Maximum atomic spin moment, volume per atom, degree of spin polarisation near the Fermi level and density of crystals that contain nickel

This table reports the maximum atomic spin moment, volume per atom, degree of spin polarisation near the Fermi level and density of 6 crystals that contain nickel, calculated with LDA using GPAW.

```
crystal      structure  max. spin moment of an atom (μB)  volume per atom (Å³)  degree of spin polarisation (%)  density (g/cm³)
TaCoNiIr          Pmmm                              0.30                 12.49                               21             16.3
Ni3Au       Cu3Au type                              0.52                 11.79                               75             13.1
TiCoNiIr          Pmmm                              0.22                 11.87                                4             12.5
Ni2Pd        CdI2 type                              0.72                 11.63                               75             10.6
MnGaNi2         I4/mmm                              2.92                 11.21                               22              9.0
AlCoNi    half-Heusler                              1.09                 12.87                               68              6.2
```

With 16.3 g/cm³, TaCoNiIr shows the highest density in the table, while the lowest density, 6.2 g/cm³, belongs to AlCoNi. Crystals with a higher density tend to have a smaller maximum atomic spin moment. One deviation concerns TaCoNiIr and TiCoNiIr, where the density is higher for TaCoNiIr (16.3 g/cm³, compared with 12.5 g/cm³ for TiCoNiIr) but the maximum atomic spin moment of TaCoNiIr (0.30 μB) is larger than that of TiCoNiIr (0.22 μB).